### Computed formation energy and band gap across crystals of space group Ima2

Calculations with PBE in GPAW give the formation energy and band gap of 7 crystals of space group Ima2, collected in the table below.

```
crystal    formation energy (eV/atom)  band gap (eV)
KNaGeAs2                        -0.33          0.694
RbNaGeAs2                       -0.32          0.734
KAu4GeSn                        -0.19          0.000
MgSnAs2                         -0.09          0.000
YAlN2                           -1.15          1.461
HgCdTe2                         -0.33          0.000
CsNaGeAs2                       -0.33          0.766
```

- As a rule, the formation energy falls as the band gap rises in this table.
- Not every pair fits. With a band gap of 0.734 eV, RbNaGeAs2 is ahead of HgCdTe2 at 0.000 eV, but its formation energy of -0.32 eV/atom is higher than the -0.33 eV/atom of HgCdTe2.
- In the series KNaGeAs2 0.694 eV, RbNaGeAs2 0.734 eV, CsNaGeAs2 0.766 eV, only one element changes, moving down its group, and the band gap grows every time.